Below are 9 crystals with the cubic Laves structure with their minimum optical phonon frequency, maximum zone-centre phonon frequency without LO shift and lattice parameter a. The values come from PET-MAD-S 1.6 calculations in UPET 0.3.1.

| crystal | min. optical phonon at Γ (cm⁻¹) | max. phonon at Γ, no LO shift (cm⁻¹) | a (Å) |
|---|---|---|---|
| Ru2W | −130.17 | 330 | 7.064 |
| Zn2Si | −121.13 | 311 | 7.145 |
| ScSn2 | −97.41 | 203 | 8.472 |
| ZnAu2 | −61.55 | 246 | 7.661 |
| MgAg2 | −30.77 | 252 | 7.751 |
| Cu2Au | 39.07 | 348 | 6.848 |
| SrRh2 | 74.26 | 210 | 7.687 |
| ZrNi2 | 100.52 | 311 | 6.925 |
| ScNi2 | 122.56 | 331 | 6.852 |

The maximum zone-centre phonon frequency without LO shift tends to fall as the lattice parameter a rises. The tendency does not hold for Ru2W and ZrNi2. Although Ru2W has the larger lattice parameter a of the two (7.064 Å, 6.925 Å), its maximum zone-centre phonon frequency without LO shift of 330 cm⁻¹ is higher than the 311 cm⁻¹ of ZrNi2. At 8.472 Å, the lattice parameter a of ScSn2 is the largest in the table. That of Cu2Au, 6.848 Å, is the smallest.

In the table of phonon frequencies, a negative entry denotes an imaginary frequency, and this indicates that the structure is not stable in this form.